## Films with (100) faces that contain oxygen, calculated surface energy, mean nearest-neighbour distance and band gap

The table lists surface energy, mean nearest-neighbour distance and band gap for 7 films with (100) faces that contain oxygen, calculated with PBEsol in Quantum ESPRESSO.

```json
[
  {"crystal": "SrHfO3(100)", "crystal structure": "I4/mcm", "film": "11.4 Å", "surface energy (J/m²)": 1.3, "mean nearest-neighbour distance (Å)": 2.11, "band gap (eV)": 3.98},
  {"crystal": "In2O3(100)", "crystal structure": "Pbcn", "film": "15.9 Å", "surface energy (J/m²)": 1.2, "mean nearest-neighbour distance (Å)": 2.11, "band gap (eV)": 0.96},
  {"crystal": "TaWO4(100)", "crystal structure": "Cmmm", "film": "10.5 Å", "surface energy (J/m²)": 1.6, "mean nearest-neighbour distance (Å)": 1.97, "band gap (eV)": 0.00},
  {"crystal": "VGeO4(100)", "crystal structure": "Cmmm", "film": "9.5 Å", "surface energy (J/m²)": 1.1, "mean nearest-neighbour distance (Å)": 1.84, "band gap (eV)": 0.00},
  {"crystal": "TiO2(100)", "crystal structure": "Pbcn", "film": "9.1 Å", "surface energy (J/m²)": 1.3, "mean nearest-neighbour distance (Å)": 1.84, "band gap (eV)": 2.43},
  {"crystal": "NbVO4(100)", "crystal structure": "Imm2", "film": "5.9 Å", "surface energy (J/m²)": 0.5, "mean nearest-neighbour distance (Å)": 1.83, "band gap (eV)": 0.00},
  {"crystal": "TiGeO4(100)", "crystal structure": "Imm2", "film": "7.4 Å", "surface energy (J/m²)": 0.5, "mean nearest-neighbour distance (Å)": 1.73, "band gap (eV)": 3.70}
]
```

- For VGeO4(100) and NbVO4(100), mean nearest-neighbour distance nearly matches (1.84 Å vs 1.83 Å), but surface energy does not (1.1 J/m² vs 0.5 J/m²).
- Surface energy tends to be higher where mean nearest-neighbour distance is larger.
- SrHfO3(100) and TaWO4(100) go against this: SrHfO3(100) has the larger mean nearest-neighbour distance (2.11 Å against 1.97 Å) but the lower surface energy (1.3 J/m² against 1.6 J/m²).